Computed electron affinity, band gap and ionisation energy for films that contain selenium

This entry records the electron affinity, band gap and ionisation energy of 10 films that contain selenium. The values came from HSE06 calculations run in VASP. The calculations started from structures already relaxed with LDA.

| crystal | crystal structure | film | electron affinity (eV) | band gap (eV) | ionisation energy (eV) |
|---|---|---|---|---|---|
| Mg4Se3S(11-20) | R3m | 8.2 Å | 3.0 | 3.96 | 7.0 |
| SiSe2O6(010) | P2_1/c | 6.5 Å | 4.1 | 3.80 | 7.9 |
| Zn5Se2S3(11-20) | R3m | 7.6 Å | 3.0 | 3.58 | 6.5 |
| BeSe(110) | zinc blende | 9.0 Å | 3.5 | 3.01 | 6.5 |
| InTlSe2(101) | I4/mcm | 5.1 Å | 3.2 | 2.45 | 5.7 |
| Cd3Te2Se(11-20) | P3m1 | 8.9 Å | 3.6 | 2.27 | 5.9 |
| CdHgSeS(11-20) | P3m1 | 8.4 Å | 4.1 | 2.16 | 6.2 |
| Bi2Se3(100) | Pnma | 17.5 Å | 4.1 | 1.46 | 5.6 |
| Sc2GeTe2Se2(100) | Imm2 | 5.6 Å | 3.7 | 1.11 | 4.8 |
| Bi3SbTe5Se(010) | Cm | 8.6 Å | 4.2 | 0.78 | 4.9 |

Crystals with a larger band gap mostly had a smaller electron affinity. Against this tendency, the electron affinity of SiSe2O6(010) (4.1 eV) was larger than that of InTlSe2(101) (3.2 eV), even though SiSe2O6(010) had the larger band gap (3.80 eV against 2.45 eV). Mean electron affinity: 3.4 eV for the 3 crystals that contain sulfur, 3.8 eV for the others.